Maximum atomic spin moment, degree of spin polarisation near the Fermi level and density of states near the Fermi level of crystals of three elements

We begin with a table of 14 crystals of three elements and their maximum atomic spin moment, degree of spin polarisation near the Fermi level and density of states near the Fermi level. The values come from calculations with r2SCAN, carried out in VASP. Before these calculations, the structures had been relaxed with another method, PBEsol. Unlike the other columns, the mean atomic mass does not come from the calculations but from the formula of each crystal.

```
crystal,max. spin moment of an atom (μB),degree of spin polarisation (%),mean atomic mass (u),DOS within 0.2 eV of the Fermi level (states/eV per atom)
MnWO4 (Cmmm),3.919,61.2,50.46,0.244
FeCO3 (R-3c),3.669,100.0,23.17,0.812
MnFeNi6 (Fm-3m),3.556,42.6,57.87,0.470
Fe3Pd3Pt2 (P-4m2),3.278,55.1,109.62,0.675
Fe2CoRh (Cmmm),3.185,60.8,68.38,0.653
Fe2PdPt (P3m1),3.073,61.1,103.30,0.787
NdIr3B2 (P6/mmm),2.921,25.8,123.75,0.177
Fe2CoNi (R-3m),2.786,70.6,57.33,0.864
Co2RhIr (R-3m),2.087,50.6,103.25,1.086
Al2Co3Rh3 (P-6m2),1.987,46.7,67.44,0.645
Al3CoPt4 (P3m1),1.611,5.4,115.02,0.403
AlNi2Ru (Heusler),1.345,43.7,61.36,0.903
VCoAs2 (Pmn2_1),1.342,8.7,64.93,0.148
Al2CoAg (P4mm),1.149,13.2,55.19,0.342
```

The maximum atomic spin moment ranges from 1.149 μB for Al2CoAg to 3.919 μB for MnWO4. If we compare the maximum atomic spin moment with the degree of spin polarisation near the Fermi level, we see a general tendency for a larger maximum atomic spin moment to come with a higher degree of spin polarisation near the Fermi level. An exception is MnFeNi6. Its maximum atomic spin moment (3.556 μB) is larger than that of Fe2CoNi (2.786 μB), while its degree of spin polarisation near the Fermi level (42.6 %) is lower than that of Fe2CoNi (70.6 %). Likewise, NdIr3B2 has a larger maximum atomic spin moment than Al2Co3Rh3 (2.921 μB and 1.987 μB), and still its degree of spin polarisation near the Fermi level is lower, at 25.8 % for NdIr3B2 and 46.7 % for Al2Co3Rh3. Among the crystals, 4 contain aluminium. Their mean maximum atomic spin moment is 1.523 μB, against 2.982 μB for the other crystals.